This brief records the gap between filled and empty levels, substitution energy, maximum atomic spin moment and distance to the site's neighbours calculated for 6 point defects in crystals that contain oxygen. All values came from PBEsol calculations run in the unnamed plane-wave code.

```
crystal	crystal structure	defect	gap between filled and empty levels (eV)	substitution energy (eV)	max. spin moment of an atom (μB)	mean distance to neighbours (Å)
NbAlO4	Pbcn	Zn-doped, cell of 48 atoms	0.000	6.022	0.1	2.0307
Bi2SeO2	I4/mmm	Li-doped, cell of 25 atoms	0.000	0.356	0.3	2.0498
SiGe3O8	C2	In-doped, cell of 24 atoms	0.000	3.514	0.2	2.0339
Sc2AlGaO6	R3	Sn-doped, cell of 40 atoms	0.162	2.569	0.1	2.1939
ScSbO4	I-4	Cd-doped, cell of 48 atoms	0.204	8.474	0.2	2.1159
Al2O3	R-3c	Ag-doped, cell of 70 atoms	0.639	9.451	0.7	2.1064
```

Crystals with a higher substitution energy mostly had a larger gap between filled and empty levels as well. Zn-doped NbAlO4 (substitution energy 6.022 eV, gap between filled and empty levels 0.000 eV) and Sn-doped Sc2AlGaO6 (substitution energy 2.569 eV, gap between filled and empty levels 0.162 eV) did not fit: the crystal with the higher substitution energy had the smaller gap between filled and empty levels.

Defect energies were given for neutral defects, with atoms exchanged against the pure elements.